## Results for films that contain silicon: minimum direct gap, ionisation energy and electron affinity

This table gives calculated values, not measured ones: the minimum direct gap, ionisation energy and electron affinity of 6 films that contain silicon, obtained with BLYP in VASP. The crystal structures come from a prior relaxation with PBE.

```
crystal       crystal structure              film  minimum direct gap (eV)  ionisation energy (eV)  electron affinity (eV)
Si2C(100)                  Imm2             9.7 Å                     0.81                   5.126                    4.53
SiC(10-10)               P6_3mc   5.4 Å, H-capped                     3.42                   4.951                    1.53
Si2Ge(001)                 C2/c  12.9 Å, H-capped                     0.85                   4.335                    3.49
SiO2(100)              P4_12_12            12.7 Å                     2.35                   6.793                    4.45
SiGe5(11-20)               P3m1   8.1 Å, H-capped                     1.33                   4.355                    3.34
SiGe(010)                    Cm   4.0 Å, H-capped                     2.13                   4.855                    2.73
```

The largest electron affinity belongs to Si2C(100) (4.53 eV), the smallest to SiC(10-10) (1.53 eV). The table shows a tendency for the electron affinity to decrease as the minimum direct gap increases. Counter to this tendency, the electron affinity of SiO2(100) (4.45 eV) is larger than that of SiGe5(11-20) (3.34 eV), even though the minimum direct gap of SiO2(100) is larger (2.35 eV vs 1.33 eV).